Below are 7 crystals of space group P-6m2. The volume per atom, formation energy and net spin moment per atom shown for them are vdW-DF-cx results from SIESTA 5.4.2.

```
crystal  volume per atom (Å³)  formation energy (eV/atom)  net moment per atom (μB)
ZnCoO2                   11.1                       -1.13                       0.8
ZnFeO2                   11.4                       -1.29                       1.0
MnZnO2                   12.0                       -1.51                       1.2
Nb3MoS8                  18.8                       -1.23                       0.0
ReMoSe4                  20.0                       -0.38                       0.0
ReWTe4                   24.9                        0.16                       0.1
ReMoTe4                  25.0                        0.04                       0.1
```

Now compare the formation energy with the volume per atom. Crystals whose formation energy is higher mostly have a larger volume per atom too. This is a tendency, not a strict rule. ZnCoO2 and MnZnO2 break the pattern. The formation energy of ZnCoO2 is higher: -1.13 eV/atom against -1.51 eV/atom. But its volume per atom is smaller: 11.1 Å³ against 12.0 Å³. Group the crystals. The 3 that contain rhenium have a mean formation energy of -0.06 eV/atom. The remaining ones have a mean of -1.29 eV/atom.